A computational survey of mean nearest-neighbour distance and density in crystals of two elements

For 16 crystals of two elements, the mean nearest-neighbour distance and density given below were computed with LAMMPS 22 Jul 2025 at the MEAM level. The mean atomic mass listed in the table is derived from the composition rather than from the calculations.

```
crystal	structure	mean nearest-neighbour distance (Å)	density (g/cm³)	mean atomic mass (u)
ZrAg	CsCl type	2.97	8.2	100
Ni3Pt	Pmmm	2.52	12.9	93
Cu4Pt	Immm	2.56	11.9	90
Cu6Pt	C2/m	2.55	11.1	82
Ni5Pt	P2/m	2.51	11.5	81
Co2Pd	Immm	2.57	10.0	75
NiCu5	C2/m	2.53	8.9	63
Co2Ni3	Immm	2.49	8.9	59
FeCo9	P-6m2	2.49	8.8	59
FeNi3	I4/mmm	2.50	8.6	58
CrFe	CsCl type	2.49	7.6	54
NbC	rock salt	2.28	7.3	52
TiN	P6_3/mmc	2.11	5.3	31
SiC	Iba2	1.78	3.4	20
LiMg	P4/mmm	2.95	1.3	16
Li5Mg	P-6m2	3.06	0.8	10
```

Of all entries, Ni3Pt shows the highest density, 12.9 g/cm³, whereas the density of Li5Mg, 0.8 g/cm³, is the lowest. In general, the mean atomic mass is higher where the density is higher, although the relation is not strict. A counterexample is given by Co2Pd and ZrAg. With a density of 10.0 g/cm³, Co2Pd exceeds ZrAg (8.2 g/cm³) in this respect, but its mean atomic mass, 75 u, is lower than the 100 u found for ZrAg. Although the atoms of ZrAg are heavier, it is the less dense of the two because they occupy more space, with a volume per atom of 20.2 Å³ compared with 12.5 Å³ for Co2Pd.